Computed elastic constant C33 and elastic constant C12 of crystals of space group I4/mmm

The data cover 16 crystals of space group I4/mmm. For each one the table gives the elastic constant C33 and elastic constant C12. We calculated them with PET-MAD-S 1.6, using UPET.

| crystal | C33 (GPa) | C12 (GPa) |
|---|---|---|
| Pb4P | 34 | 22.16 |
| ZnPb2Te3 | 88 | 28.48 |
| Sr2ZnP2 | 96 | 29.51 |
| Cd2SnTe3 | 84 | 35.76 |
| BaGe2P2 | 61 | 45.16 |
| Cd | 144 | 46.33 |
| CaCu2 | 106 | 55.56 |
| ScAl8Cu4 | 182 | 73.17 |
| InAu3Sb2 | 59 | 85.58 |
| Ti3Pd2 | 155 | 108.54 |
| GaCu2 | 164 | 123.03 |
| V2In | 194 | 133.32 |
| V2Al | 207 | 140.01 |
| V2Ga | 203 | 151.09 |
| Pd3Mo | 259 | 170.40 |
| Ti2MoN3 | 569 | 269.58 |

Crystals with a higher elastic constant C33 mostly have a higher elastic constant C12 as well. There are exceptions. Sr2ZnP2 is an exception. Its elastic constant C33 is higher than that of InAu3Sb2 (96 GPa against 59 GPa). Yet its elastic constant C12 is lower: 29.51 GPa against 85.58 GPa.

The highest elastic constant C12 belongs to Ti2MoN3 (269.58 GPa). The lowest elastic constant C12 belongs to Pb4P (22.16 GPa). Of the crystals listed, 3 contain phosphorus. On average their elastic constant C12 is 32.28 GPa. The other crystals average 109.30 GPa. In the series V2Al 140.01 GPa, V2Ga 151.09 GPa, V2In 133.32 GPa, one element moves down its group. The elastic constant C12 does not change in one direction.